### Calculated maximum gap near the Fermi level and maximum atomic spin moment of point defects in crystals that contain tantalum

The table below gives calculated values of the maximum gap near the Fermi level and maximum atomic spin moment for 9 point defects in crystals that contain tantalum. All calculations used PBE as implemented in CP2K. For the geometries, we relied on an earlier relaxation with PBEsol.

| crystal | crystal structure | defect | max. gap near the Fermi level (eV) | max. spin moment of an atom (μB) |
|---|---|---|---|---|
| K2TaNbO6 | P4/mmm | O interstitial, cell of 31 atoms | 0.466 | 1.39 |
| Li2TaNbO6 | R3 | Ti-doped, cell of 40 atoms | 4.008 | 0.11 |
| Ba4Ta2O9 | P6_3/m | Ba vacancy (site 3 of 3), cell of 29 atoms | 4.258 | 0.25 |
| Ta2NbVO10 | Pm | 5% N | 1.069 | 0.81 |
| Ta2O5 | Pbam | Mo-doped, cell of 28 atoms | 2.192 | 0.76 |
| LiTaO3 | R3c | Ru-doped, cell of 40 atoms | 1.113 | 2.04 |
| Y2TaNbO8 | C2 | Nb vacancy, cell of 47 atoms | 2.665 | 1.19 |
| LaLuTa2O8 | C2 | Ta interstitial, cell of 25 atoms | 2.542 | 0.50 |
| Li3TaO4 | Pmn2_1 | Ta interstitial, cell of 33 atoms | 2.985 | 0.63 |

At 4.258 eV, the maximum gap near the Fermi level of the Ba vacancy in Ba4Ta2O9 is the largest in the table. That of the O interstitial in K2TaNbO6, 0.466 eV, is the smallest. Crystals with a larger maximum atomic spin moment tend to have a smaller maximum gap near the Fermi level. One departure from this trend involves the Nb vacancy in Y2TaNbO8 and Mo-doped Ta2O5: although the maximum atomic spin moment of the Nb vacancy in Y2TaNbO8 is larger (1.19 μB versus 0.76 μB), its maximum gap near the Fermi level, 2.665 eV, is larger than that of Mo-doped Ta2O5, 2.192 eV.